The following table gives calculated values for the mean nearest-neighbour distance, elastic constant C11 and elastic constant C33 of 8 crystals that contain hafnium. All values come from r2SCAN calculations performed in VASP.

| crystal | structure | mean nearest-neighbour distance (Å) | C11 (GPa) | C33 (GPa) |
|---|---|---|---|---|
| HfTaSi2 | P4/mmm | 2.61 | 228 | 348 |
| HfO2 | P4_2/mnm | 2.08 | 295 | 508 |
| HfTaGe | I4/mmm | 2.75 | 220 | 337 |
| KHfPBr2 | P-6m2 | 2.73 | 62 | 74 |
| HfSnO4 | P-42_1m | 2.07 | 276 | 440 |
| HfH2 | I4/mmm | 2.04 | 252 | 192 |
| HfTiN2 | P4/mmm | 2.20 | 531 | 632 |
| ZrHfC2 | P4/mmm | 2.34 | 482 | 504 |

As a rule, those crystals whose elastic constant C11 is higher also have an elastic constant C33 that is higher. Not every pair follows the trend. HfH2, whose elastic constant C11 is higher than that of HfTaSi2 (252 GPa versus 228 GPa), has an elastic constant C33 of 192 GPa, which is lower than the 348 GPa found for HfTaSi2. At the upper end of the range of elastic constants C11 stands HfTiN2 with 531 GPa, and at the lower end KHfPBr2 with 62 GPa.